The table lists maximum atomic spin moment and maximum gap near the Fermi level for 15 point defects in crystals that contain indium. We compute every value with r2SCAN+rVV10, running the unnamed code. We take the crystal structures as relaxed beforehand with r2SCAN, and compute everything here on top of them.

\begin{tabular}{lrrrr}
\hline
crystal & crystal structure & defect & max. spin moment of an atom (μB) & max. gap near the Fermi level (eV) \\
\hline
MnIn2O4 & spinel & N-doped, cell of 28 atoms & 4.072 & 0.333 \\
AlGaIn2As2P2 & Fmm2 & Fe-doped, cell of 32 atoms & 3.502 & 0.303 \\
GaInP2 & Pmn2\_1 & Fe-doped, cell of 32 atoms & 3.470 & 0.504 \\
Al2Ga3InN6 & Cm & 25\% Mn & 3.232 & 0.603 \\
ZnAlInO4 & Imma & Ni-doped, cell of 28 atoms & 0.839 & 0.589 \\
In2S3 & R-3c & Ti-doped, cell of 40 atoms & 0.747 & 1.167 \\
TaInO4 & P2/c & In vacancy, cell of 23 atoms & 0.642 & 3.004 \\
Mg2InSbN4 & Pmn2\_1 & Ag-doped, cell of 64 atoms & 0.259 & 0.639 \\
Al2GaInN4 & P-42m & N interstitial, cell of 65 atoms & 0.240 & 1.412 \\
MgIn4HgS8 & F-43m & Au-doped, cell of 56 atoms & 0.189 & 1.039 \\
MgGaInO4 & R3m & Cd-doped, cell of 28 atoms & 0.171 & 2.210 \\
GaInSe2 & – & Pb-doped, sheet, cell of 32 atoms & 0.145 & 0.704 \\
InAg2BiS4 & Pmn2\_1 & Sn-doped, cell of 32 atoms & 0.120 & 0.700 \\
Ga3InN4 & P6\_3mc & Ga interstitial, cell of 49 atoms & 0.101 & 1.318 \\
ScInSi2O7 & C2 & In interstitial, cell of 34 atoms & 0.075 & 1.652 \\
\hline
\end{tabular}

If we scan the maximum atomic spin moment column, N-doped MnIn2O4 comes out on top and the In interstitial in ScInSi2O7 ends up at the bottom. When the maximum atomic spin moment goes up, the maximum gap near the Fermi level mostly goes down. Compare the In vacancy in TaInO4 with Sn-doped InAg2BiS4. With 0.642 μB against 0.120 μB, the In vacancy in TaInO4 has the larger maximum atomic spin moment, yet its maximum gap near the Fermi level of 3.004 eV comes out larger than the 0.700 eV we find for Sn-doped InAg2BiS4.